For 8 crystals that contain silver I calculated the effective hole mass, effective electron mass and volume per atom with PBEsol, using VASP 6.6.1, and the following table sets out the results. The mean atomic mass in the table is not a result of the calculations. It follows directly from the formula.

```
crystal                hole mass (mₑ)  electron mass (mₑ)  mean atomic mass (u)  volume per atom (Å³)
Cs2AgAuBr2Cl4 (Fmmm)            0.250               0.225                 87.23                 30.00
Cs2AgBiI4Br2 (I4/mmm)           0.306               0.224                125.01                 39.97
LiAg7O4 (R-3m)                  0.445               1.564                 68.84                 16.64
CdCuAgSiS4 (I-4)                0.448               0.168                 55.02                 20.05
KAg2PS4 (I-42m)                 0.558               0.229                 51.76                 21.88
CsAg2IBrCl (Amm2)               1.012               0.328                 98.48                 34.38
GaAg2BiO4 (P-3m1)               1.628               0.380                 69.80                 14.58
AgNbO3 (R3c)                    1.668               1.054                 49.75                 12.00
```

Where the volume per atom is larger, the mean atomic mass is mostly higher as well. Compare KAg2PS4 and GaAg2BiO4. The volume per atom is 21.88 Å³ for KAg2PS4 and 14.58 Å³ for GaAg2BiO4, the mean atomic mass 51.76 u and 69.80 u. Here the crystal with the larger volume per atom has the lower mean atomic mass, contrary to the trend.